# Point defects in crystals that contain oxygen: maximum atomic spin moment and maximum gap near the Fermi level

Using GPAW with r2SCAN, we calculated the maximum atomic spin moment and maximum gap near the Fermi level of 15 point defects in crystals that contain oxygen. The table summarises these values.

| crystal | crystal structure | defect | max. spin moment of an atom (μB) | max. gap near the Fermi level (eV) |
|---|---|---|---|---|
| Ba2BiSbCl2O4 | Amm2 | Bi-on-Ba antisite (site 2 of 2), cell of 30 atoms | 0.24 | 2.335 |
| MgSiO3 | R3c | Mg vacancy, cell of 39 atoms | 0.20 | 6.065 |
| Ba2ZnWO6 | Fm-3m | Ba vacancy, cell of 39 atoms | 0.08 | 3.378 |
| Na14Mn2O9 | P-3 | O vacancy (site 2 of 3), cell of 24 atoms | 4.24 | 0.406 |
| KNO3 | R3m | Sr-doped, cell of 35 atoms | 0.07 | 3.342 |
| MgZn2O3 | P3m1 | Cu-doped, cell of 24 atoms | 0.62 | 0.774 |
| Y2TaNbO8 | C2 | Nb-on-Y antisite (site 2 of 2), cell of 24 atoms | 1.38 | 2.793 |
| YAsO4 | I4_1/a | Ca-doped, cell of 24 atoms | 0.06 | 4.729 |
| Hf2SiGeO8 | I-4 | Nb-doped, cell of 24 atoms | 0.78 | 2.624 |
| BPO4 | I-4 | P interstitial, cell of 31 atoms | 0.32 | 1.899 |
| Pb2SO5 | C2/m | 25% In | 0.31 | 0.955 |
| Na2SiO3 | Cmc2_1 | Si vacancy, cell of 35 atoms | 0.68 | 2.607 |
| ZrHfGe2O8 | I-4 | F interstitial, cell of 25 atoms | 0.21 | 3.761 |
| BaTiO3 | P4mm | 25% Mg | 0.13 | 2.718 |
| Zr3HfO8 | I-42m | 16.7% Y | 0.09 | 4.553 |

There is a general tendency for the maximum atomic spin moment to be smaller in crystals whose maximum gap near the Fermi level is larger. Not every pair follows this. Although the Nb-on-Y antisite in Y2TaNbO8 has a larger maximum gap near the Fermi level than Pb2SO5 with 25% In (2.793 eV against 0.955 eV), its maximum atomic spin moment is larger (1.38 μB against 0.31 μB). Among these crystals, the O vacancy in Na14Mn2O9 has the largest maximum atomic spin moment, at 4.24 μB, and Ca-doped YAsO4 the smallest maximum atomic spin moment, at 0.06 μB.